Below are volume per atom and density of 8 crystals that contain oxygen. None of the values is measured. They were computed in SevenNet with SevenNet-l3i5. The formula determines the mean atomic mass. No calculation was involved.

```
crystal      structure  volume per atom (Å³)  mean atomic mass (u)  density (g/cm³)
NaCuO2          Cmc2_1                 12.38                  29.6            3.975
TiGeO4            P312                 22.31                  30.7            2.288
ZrHfTi2O8        P-4m2                 10.81                  41.1            6.318
Mg2Zn3Cd3O8         Pm                 13.98                  44.4            5.272
Ce2TiAlO6       P4/mmm                 11.50                  45.1            6.513
KGdRu2O6        P4/mmm                 12.37                  49.4            6.640
Zn2GePbO6           R3                 11.47                  50.7            7.334
Sr4P2O          I4/mmm                 26.78                  61.2            3.795
```

The density spans from 2.288 g/cm³ for TiGeO4 to 7.334 g/cm³ for Zn2GePbO6. The trend is negative. A larger volume per atom usually comes with a lower density. KGdRu2O6 goes against this trend. Its volume per atom is larger than that of ZrHfTi2O8, 12.37 Å³ against 10.81 Å³. Yet its density is higher, 6.640 g/cm³ against 6.318 g/cm³. The atoms of KGdRu2O6 take up more room than those of ZrHfTi2O8. Yet KGdRu2O6 is the denser crystal. Its mean atomic mass is 49.4 u, against 41.1 u. Density is mass over volume per atom. The heavier atoms outweigh the extra volume. By volume per atom, NaCuO2 and KGdRu2O6 are almost equal, at 12.38 Å³ and 12.37 Å³. By density, they are not, at 3.975 g/cm³ and 6.640 g/cm³.